# Rhodium-doped crystals compared by change in volume per atom and distance to the site's neighbours

Calculated values of change in volume per atom and distance to the site's neighbours for 7 rhodium-doped crystals are collected in the table. The calculations used HSE06 in the unnamed code.

| crystal | crystal structure | defect | change in volume (%) | mean distance to neighbours (Å) |
|---|---|---|---|---|
| Ag | fcc | Rh-doped, cell of 27 atoms | -1.138 | 2.8828 |
| Au | fcc | Rh-doped, cell of 27 atoms | -0.838 | 2.8822 |
| Ti | hcp | Rh-doped, cell of 36 atoms | -0.886 | 2.8703 |
| ZnS | P6_3mc | Rh-doped, cell of 32 atoms | 0.455 | 2.3917 |
| MoN | P6_3/mmc | Rh-doped, cell of 32 atoms | 0.542 | 2.3006 |
| ZrO2 | P4_2/nmc | Rh-doped, cell of 48 atoms | 0.361 | 1.9691 |
| GeO2 | P4_2/mnm | Rh-doped, cell of 48 atoms | 0.690 | 1.9441 |

Of the crystals in the table, Rh-doped Ag has the largest distance to the site's neighbours, 2.8828 Å, and Rh-doped GeO2 the smallest distance to the site's neighbours, 1.9441 Å. Crystals with a larger distance to the site's neighbours mostly have a smaller change in volume per atom, though not without exceptions. Compare Rh-doped Au with Rh-doped Ti: Rh-doped Au has the larger distance to the site's neighbours, 2.8822 Å against 2.8703 Å, and still its change in volume per atom (-0.838 %) is larger than that of Rh-doped Ti (-0.886 %).